For 15 crystals of space group P2_1/c we calculated the volume per atom and minimum direct gap with PBEsol in VASP, and the results are gathered in the table below. While the other values are calculated, the mean atomic mass is read off from the composition given by the formula.

| crystal | volume per atom (Å³) | minimum direct gap (eV) | mean atomic mass (u) |
|---|---|---|---|
| MnHO2 | 8.12 | 0.867 | 22 |
| MgSiO3 | 10.43 | 4.669 | 20 |
| YNbO4 | 12.95 | 2.182 | 41 |
| CaLa2TiO6 | 13.34 | 3.318 | 46 |
| Sr2CaWO6 | 13.75 | 3.182 | 50 |
| TiSe2O6 | 14.06 | 2.578 | 34 |
| SrCrO4 | 14.14 | 2.769 | 34 |
| RbHSO4 | 14.64 | 5.613 | 26 |
| IrP2 | 15.07 | 1.563 | 85 |
| La2ZrPbO6 | 15.91 | 1.065 | 67 |
| OsSbSe | 19.83 | 1.271 | 130 |
| La2Se2O | 23.84 | 2.079 | 90 |
| BaPSe3 | 27.80 | 2.119 | 81 |
| BaSnS2 | 27.99 | 1.705 | 80 |
| PtI2 | 31.71 | 0.977 | 150 |

On the whole, the mean atomic mass follows the volume per atom: where the volume per atom is larger, the mean atomic mass tends to be higher too. The tendency does not hold for RbHSO4 and CaLa2TiO6. Although the volume per atom of RbHSO4 is larger (14.64 Å³ against 13.34 Å³), its mean atomic mass is lower than that of CaLa2TiO6 (26 u against 46 u). The same happens with BaSnS2 and OsSbSe: although the volume per atom of BaSnS2 is larger (27.99 Å³ compared with 19.83 Å³), the mean atomic mass of BaSnS2 is lower, at 80 u against 130 u for OsSbSe.

Calculations of this kind do not tell us whether all of these crystals can actually be made, and some of them exist only on paper.